**Crystals that contain carbon: volume per atom, density and formation energy**

Calculated values of volume per atom, density and formation energy are reported here for 9 crystals that contain carbon. All calculations used PET-MAD-S 1.6+D3(BJ) as implemented in UPET.

<table>
<tr><th>crystal</th><th>structure</th><th>volume per atom (Å³)</th><th>density (g/cm³)</th><th>formation energy (eV/atom)</th></tr>
<tr><td>SiH9C3Cl</td><td>P2_1/m</td><td>10.739</td><td>1.200</td><td>−0.357</td></tr>
<tr><td>CaC2</td><td>C2/c</td><td>16.149</td><td>2.197</td><td>−0.194</td></tr>
<tr><td>SnH9C3Cl</td><td>P2_1/m</td><td>11.791</td><td>2.004</td><td>−0.233</td></tr>
<tr><td>Al4C3</td><td>R-3m</td><td>11.385</td><td>2.999</td><td>−0.242</td></tr>
<tr><td>C5Cl4</td><td>P2_1/c</td><td>18.251</td><td>2.041</td><td>−0.079</td></tr>
<tr><td>SiC</td><td>P3m1</td><td>10.243</td><td>3.250</td><td>−0.363</td></tr>
<tr><td>H6Se4C13</td><td>P-1</td><td>13.943</td><td>2.475</td><td>0.206</td></tr>
<tr><td>SiPbC2</td><td>R3m</td><td>14.025</td><td>7.675</td><td>0.824</td></tr>
<tr><td>Si4PbC5</td><td>I-4m2</td><td>11.638</td><td>5.416</td><td>0.127</td></tr>
</table>

Crystals with a higher formation energy tend to have a larger volume per atom as well. The tendency does not hold for H6Se4C13 compared with CaC2. With formation energy values of 0.206 eV/atom and −0.194 eV/atom, their volumes per atom are 13.943 Å³ and 16.149 Å³, so the volume per atom of H6Se4C13 is smaller. Averaged over the 4 entries that contain silicon, the volume per atom is 11.661 Å³, compared with 14.304 Å³ for the rest.